I calculated mean nearest-neighbour distance and effective hole mass for 16 crystals of three elements with PBEsol, using GPAW. The results are collected in the table below.

| crystal | structure | mean nearest-neighbour distance (Å) | hole mass (mₑ) |
|---|---|---|---|
| LiInTe2 | I4/mcm | 2.95 | 0.41 |
| In8SeS7 | Cm | 2.53 | 0.31 |
| ScAgS2 | P-42_1m | 2.52 | 0.51 |
| Ag3AsS3 | R3c | 2.35 | 0.48 |
| HfSnO4 | Cmmm | 2.07 | 1.68 |
| ZnSiO3 | R3c | 1.83 | 2.01 |
| ZnIn2Se4 | I-4 | 2.50 | 0.22 |
| Al2SbAs | F-43m | 2.53 | 0.19 |
| Li6BiSb | Pmmn | 2.83 | 0.25 |
| NbFeAs | half-Heusler | 2.44 | 0.90 |
| Si3GeO8 | Pmmm | 1.79 | 1.27 |
| GeC2O6 | C222 | 1.42 | 1.99 |
| SbPS4 | I-4 | 2.17 | 0.52 |
| KMnSb | P4/nmm | 2.95 | 0.65 |
| BaHfS3 | P4mm | 2.67 | 0.55 |
| Ce2HfO6 | P-3m1 | 2.24 | 1.84 |

I find the largest effective hole mass for ZnSiO3 (2.01 mₑ) and the smallest for Al2SbAs (0.19 mₑ). In most cases a larger effective hole mass goes along with a smaller mean nearest-neighbour distance.

This does not hold for KMnSb and ZnIn2Se4. Although KMnSb has the larger effective hole mass (0.65 mₑ against 0.22 mₑ), its mean nearest-neighbour distance of 2.95 Å is larger than that of ZnIn2Se4, 2.50 Å. Another exception concerns LiInTe2 and Al2SbAs: LiInTe2 has the larger effective hole mass (0.41 mₑ against 0.19 mₑ), yet its mean nearest-neighbour distance is larger than that of Al2SbAs (2.95 Å against 2.53 Å). For the 5 crystals that contain oxygen, the effective hole mass averages 1.76 mₑ. For all other crystals in the table it averages 0.45 mₑ.